**Computed volume per atom and density of crystals that contain thallium**

This table covers 10 crystals that contain thallium. Their volume per atom and density were obtained from calculations with PBEsol in VASP. The mean atomic mass is not a calculated result but follows directly from the chemical formula.

```
crystal              volume per atom (Å³)  mean atomic mass (u)  density (g/cm³)
Tl3Br2Cl (P-6m2)                   33.824                   135              6.6
BaTl2 (P6_3/mmc)                   32.963                   182              9.2
Cs2GaTlCl6 (P4/mmm)                30.164                    75              4.1
NbTl3Se4 (I-43m)                   29.535                   128              7.2
AlTl (R-3m)                        23.094                   116              8.3
InTlSbN (P3m1)                     23.070                   114              8.2
In3TlN4 (P3m1)                     15.955                    76              7.9
LiTlNiF4 (I4mm)                    15.175                    49              5.4
LiTlCo2 (P6_3/mmc)                 14.299                    82              9.6
TlCu7O4 (C2/m)                     14.196                    59              7.0
```

In most pairs of crystals, the one whose volume per atom is larger also has the higher mean atomic mass. Take Cs2GaTlCl6 and InTlSbN. The volume per atom of Cs2GaTlCl6 is larger, 30.164 Å³ against 23.070 Å³, but its mean atomic mass, 75 u, is lower than that of InTlSbN, 114 u. Of all entries, the largest volume per atom belongs to Tl3Br2Cl (33.824 Å³) and the smallest volume per atom to TlCu7O4 (14.196 Å³). Whether all of these crystals can be prepared is not shown by such calculations, and several exist only in theory.